**Computed densities of states near the Fermi level for crystals of space group R3m**

The table lists the densities of states near the Fermi level of 8 crystals of space group R3m, as calculated with r2SCAN-L in VASP 6.6.1. All structures had previously been relaxed using r2SCAN. Unlike the other columns, the mean atomic mass follows from the formula alone.

\begin{tabular}{lrr}
\hline
crystal & mean atomic mass (u) & DOS within 0.2 eV of the Fermi level (states/eV per atom) \\
\hline
VSiC2 & 26 & 0.53 \\
NbSiC2 & 36 & 0.47 \\
MoSiC2 & 37 & 0.39 \\
GaInCuO4 & 45 & 0.26 \\
WSiC2 & 59 & 0.40 \\
Ge5Sn3 & 90 & 0.10 \\
InCuTe2 & 108 & 0.11 \\
InAuTe2 & 142 & 0.23 \\
\hline
\end{tabular}

Crystals with a higher density of states near the Fermi level mostly have a lower mean atomic mass. One exception is given by InAuTe2 and Ge5Sn3, with values of density of states near the Fermi level of 0.23 states/eV per atom and 0.10 states/eV per atom and values of mean atomic mass of 142 u and 90 u. Here the crystal with the higher density of states near the Fermi level, InAuTe2, has the higher mean atomic mass.

The density of states near the Fermi level is highest for VSiC2 and lowest for Ge5Sn3, with values of 0.53 states/eV per atom and 0.10 states/eV per atom respectively. A mean density of states near the Fermi level of 0.45 states/eV per atom is found for the 4 crystals that contain carbon. For the others, the mean is 0.18 states/eV per atom.